Calculated values of distance to the site's neighbours and gap between filled and empty levels are given below for 13 point defects in crystals that contain lanthanum. All were obtained with PBEsol using the unnamed code.

```
crystal    crystal structure                      defect  mean distance to neighbours (Å)  gap between filled and empty levels (eV)
Ba2LaTaO6                R-3   S-doped, cell of 30 atoms                            2.538                                      2.77
LaCuO2                  R-3m   S-doped, cell of 32 atoms                            1.991                                      2.22
La2MgMnO6                R-3  Ca-doped, cell of 40 atoms                            2.174                                      1.68
LaBiTe2O              P4/nmm  Se-doped, cell of 30 atoms                            2.658                                      0.54
La5YO9                    Cm   N-doped, cell of 30 atoms                            2.458                                      0.48
La2TiBiO6                 R3  Zr-doped, cell of 40 atoms                            2.029                                      0.48
La3NbO7                 Pnma  Eu-doped, cell of 44 atoms                            2.368                                      0.21
La3SO3                   R-3  Sb-doped, cell of 28 atoms                            3.138                                      0.03
LaCO                    C2/m  Ti-doped, cell of 24 atoms                            1.992                                      0.00
LaBi2IO4              P4/mmm  Mg-doped, cell of 32 atoms                            2.073                                      0.00
La2SeO2                P-3m1  Eu-doped, cell of 30 atoms                            2.373                                      0.00
LaGaS2O                 Pbcm  Cl-doped, cell of 40 atoms                            2.519                                      0.00
LaGaO3                  R-3c  Cd-doped, cell of 30 atoms                            2.148                                      0.00
```

No clear relation between the distance to the site's neighbours and the gap between filled and empty levels is apparent in this table. The gap between filled and empty levels is 2.77 eV for S-doped Ba2LaTaO6 and 0.00 eV for Cl-doped LaGaS2O, a clear difference, even though the distance to the site's neighbours is almost the same (2.538 Å and 2.519 Å).